Calculations with PBEsol in VASP gave the volume per atom, effective electron mass and band gap of 8 crystals that contain fluorine, which the table reports.

```
crystal     structure  volume per atom (Å³)  electron mass (mₑ)  band gap (eV)
NaLi7F8         Fm-3m                  8.63               0.814           8.39
SrF2         fluorite                 15.99               0.508           6.84
CsRb2ScF6        I4/m                 20.22               0.507           6.04
K2TeOF4          Cmcm                 17.87               1.388           4.86
Cs2NaBiF6      P4/mmm                 19.86               0.524           3.22
Cs3Cd2PbF9      P-3m1                 19.21               0.520           3.08
CaHgF4         P4/nmm                 13.81               0.513           1.98
MnIn2F4        I4/mmm                 16.85               0.392           0.30
```

The volume per atom ranges from 8.63 Å³ for NaLi7F8 to 20.22 Å³ for CsRb2ScF6. No consistent trend connects the volume per atom with the band gap here. For the 3 crystals that contain caesium, the mean volume per atom is 19.76 Å³. The remaining entries average 14.63 Å³. The band gaps here come from PBEsol, which usually underestimates them compared with measurement.